### Density and volume per atom in a set of crystals of space group P2_1/m

What follows is a table of 13 crystals of space group P2_1/m with their density and volume per atom. None of the values is measured. All were calculated at the r2SCAN level using the unnamed plane-wave code.

| crystal | density (g/cm³) | volume per atom (Å³) |
|---|---|---|
| HfNbCN | 10.70 | 11.54 |
| Mg2CdO3 | 5.45 | 10.60 |
| LiSbSe2 | 4.82 | 24.70 |
| HfSnS4 | 5.53 | 21.28 |
| ZrTa3C4 | 12.28 | 11.53 |
| In6S7 | 4.98 | 23.42 |
| Th2P2SeS | 7.80 | 22.61 |
| ZrPb2 | 11.01 | 25.43 |
| BeGa2O4 | 4.49 | 11.23 |
| YP5 | 3.30 | 20.46 |
| Al2AsP | 2.96 | 22.46 |
| Ni2BC | 7.24 | 8.04 |
| Mg2ZnO3 | 4.75 | 9.43 |

We see no systematic link between the volume per atom and the density among these crystals. It is worth writing down the relation used throughout. The density is the mean atomic mass divided by the volume per atom, and with u and Å³ as units, multiplying by 1.6605 yields g/cm³. The 3 crystals that contain carbon have a mean volume per atom of 10.37 Å³, the others one of 19.16 Å³. No crystal in the table exceeds ZrPb2 in volume per atom, which reaches 25.43 Å³ there, and none falls below Ni2BC, at 8.04 Å³. Compare Th2P2SeS with Al2AsP. The volume per atom is almost equal (22.61 Å³ against 22.46 Å³), while the density is 7.80 g/cm³ for the one and 2.96 g/cm³ for the other.